**Outward shift of the neighbours, maximum shift of a host atom and defect formation energy of point defects in crystals that contain tantalum**

Here we compare 6 point defects in crystals that contain tantalum. For each one the table gives the outward shift of the neighbours, maximum shift of a host atom and defect formation energy. The values come from SevenNet-l3i5 calculations in SevenNet 0.13.0.

```
crystal,crystal structure,defect,mean outward shift of neighbours (Å),max. shift of a host atom (Å),defect formation energy (eV)
TaMo3N4,P-6m2,"Mo vacancy (site 2 of 2), cell of 31 atoms",-0.002,0.2,0.377
TaW,CsCl type,"W vacancy, cell of 31 atoms",-0.071,0.1,2.495
TaNbRu6,C2/m,"Ta vacancy, cell of 31 atoms",-0.089,0.2,3.192
Hf2TaNbC4,C2/m,"Hf vacancy (site 1 of 3), cell of 31 atoms",0.061,0.1,6.323
LaTaO4,C2/c,"O vacancy (4-fold site), cell of 23 atoms",0.006,0.1,6.526
Sr2TaAlO6,Fm-3m,"Sr vacancy, cell of 39 atoms",0.070,0.1,8.022
```

The Ta vacancy in TaNbRu6 shows the smallest outward shift of the neighbours, −0.089 Å. The Sr vacancy in Sr2TaAlO6 shows the largest, 0.070 Å. The table shows a trend. The outward shift of the neighbours is usually larger in crystals whose defect formation energy is higher. An exception is the Ta vacancy in TaNbRu6 against the Mo vacancy in TaMo3N4. Its defect formation energy is higher (3.192 eV against 0.377 eV), yet its outward shift of the neighbours is smaller (−0.089 Å against −0.002 Å).